I computed mean nearest-neighbour distance and band gap for 16 crystals of space group Cmcm with PBE+D3(BJ), using VASP. The results are in the table. The mean atomic mass column comes straight from the formula.

```
crystal    mean nearest-neighbour distance (Å)  mean atomic mass (u)  band gap (eV)
Nb2O5                                    1.873                  38.0            2.7
MgCl2                                    2.415                  31.7            3.6
CuSe                                     2.352                  71.3            0.0
NaBBr4                                   2.194                  58.9            4.2
MnSnH3                                   1.748                  35.3            0.0
ZrTe5                                    2.899                 121.5            0.0
V2O5                                     1.699                  26.0            2.1
W3MoSe8                                  2.533                 106.6            0.8
SnPbO3                                   2.180                  74.8            1.8
NaGaBr4                                  2.463                  68.7            3.2
CuO2                                     1.963                  31.8            0.0
Ta2O5                                    1.902                  63.1            3.1
AuO2                                     1.985                  76.3            0.0
NaNbSe2O7                                1.831                  35.1            2.5
YTe3                                     3.097                 117.9            0.0
NbCuSe2O7                                1.819                  38.8            0.3
```

The mean nearest-neighbour distance is largest for YTe3, with 3.097 Å, and smallest for V2O5, with 1.699 Å. Crystals with a higher mean atomic mass mostly have a larger mean nearest-neighbour distance too. One exception: Ta2O5 has a higher mean atomic mass than MgCl2, 63.1 u against 31.7 u, but its mean nearest-neighbour distance is smaller, 1.902 Å against 2.415 Å. V2O5 1.699 Å, Nb2O5 1.873 Å, Ta2O5 1.902 Å: one element moves down the periodic table, and the mean nearest-neighbour distance goes up at each step. The band gaps here are from PBE+D3(BJ), which usually underestimates them relative to measurement.